This table covers 11 films with (11-20) faces that contain nitrogen. For each, it gives the work function, surface energy and density of states near the Fermi level, calculated with PBE in CP2K 2026.2.

```
crystal           crystal structure   film  work function (eV)  surface energy (J/m²)  DOS within 0.2 eV of the Fermi level (states/eV per atom)
Ti2CN(11-20)                   R-3m  9.1 Å               3.530                   3.22                                                      0.468
HfMoN2(11-20)                 P-6m2  5.9 Å               3.883                   2.14                                                      0.596
Nb2N(11-20)                   P-31m  5.2 Å               3.623                   2.84                                                      0.893
TiNbCN(11-20)                   R3m  4.6 Å               3.822                   2.93                                                      0.480
HfWN2(11-20)                  P-6m2  4.4 Å               3.983                   2.49                                                      0.795
Nb2WCN2(11-20)                 P3m1  8.8 Å               4.274                   3.09                                                      0.514
NbVN2(11-20)                   P3m1  7.8 Å               3.938                   1.36                                                      0.574
NbMoCN(11-20)                P6_3mc  4.4 Å               3.914                   2.92                                                      0.734
AlWCN(11-20)                   P3m1  7.8 Å               4.229                   1.68                                                      0.326
Zr2Hf2N3(11-20)                 R3m  4.8 Å               3.352                   2.29                                                      0.683
Ta2Nb2CN3(11-20)               P3m1  7.5 Å               4.301                   2.90                                                      0.552
```

Ti2CN(11-20) has the highest surface energy, 3.22 J/m². NbVN2(11-20) has the lowest surface energy, 1.36 J/m². We find no clear link between density of states near the Fermi level and surface energy in these crystals. The 6 crystals that contain carbon have a mean surface energy of 2.79 J/m². The others have a mean of 2.22 J/m².